## Band gap, electron affinity and ionisation energy across a set of films that contain oxygen

For 8 films that contain oxygen, we calculated the band gap, electron affinity and ionisation energy with RPBE, running GPAW 26.7.0. Here is what came out. The crystal structures were relaxed beforehand with PBEsol.

```
crystal         crystal structure                    film  band gap (eV)  electron affinity (eV)  ionisation energy (eV)
Al2O3(0001)                  R-3c                   4.3 Å            3.3                    2.00                     5.4
Li2GeO3(100)               Cmc2_1                  14.4 Å            3.9                    2.15                     6.1
Sr2ZrTiO6(100)               I4/m                  11.2 Å            3.0                    3.06                     6.0
SiO2(100)                  Pna2_1                  10.2 Å            2.4                    4.34                     6.8
TaNO(100)                    C2/m                  18.6 Å            2.1                    4.63                     6.7
Ti2SeO3(001)                    –  9 Å, Se at the surface            1.6                    4.89                     6.5
Ti2SO3(001)                     –   9 Å, S at the surface            1.9                    5.11                     7.1
GeSnO4(001)                P2_1/c                   9.8 Å            0.8                    6.41                     7.2
```

The ionisation energy is highest for GeSnO4(001) and lowest for Al2O3(0001), with values of 7.2 eV and 5.4 eV. On the whole, the electron affinity follows the ionisation energy upward, although some crystals may not fit the trend. A case that breaks the pattern is SiO2(100) next to Ti2SeO3(001). Its ionisation energy is higher, 6.8 eV compared with 6.5 eV, and still its electron affinity is smaller, 4.34 eV compared with 4.89 eV.